For 6 films that contain platinum I calculated the surface energy and mean nearest-neighbour distance with MACE-MPA-0 in MACE. The results are in the table that follows.

\begin{tabular}{lrrrr}
\hline
crystal & crystal structure & film & surface energy (J/m²) & mean nearest-neighbour distance (Å) \\
\hline
Ni6Pt(100) & C2/m & 10.0 Å & 2.7 & 2.46 \\
Fe3Co2Pt(010) & Cmmm & 11.7 Å & 2.5 & 2.54 \\
Fe2Ni3Pt(110) & P4/mmm & 5.4 Å & 2.2 & 2.49 \\
NiPtRu2(110) & Pmmm & 8.7 Å & 1.9 & 2.55 \\
HfPtSi2(010) & Pmn2\_1 & 11.4 Å & 1.7 & 2.53 \\
Au8Pt(001) & I4/mmm & 6.1 Å & 1.0 & 2.87 \\
\hline
\end{tabular}

The surface energy ranges from 1.0 J/m² for Au8Pt(001) to 2.7 J/m² for Ni6Pt(100). I see a tendency for the mean nearest-neighbour distance to run against the surface energy: where the surface energy is higher, the mean nearest-neighbour distance is mostly smaller. One exception is Fe3Co2Pt(010): its surface energy is higher than that of Fe2Ni3Pt(110) (2.5 J/m² against 2.2 J/m²), yet its mean nearest-neighbour distance is larger (2.54 Å against 2.49 Å).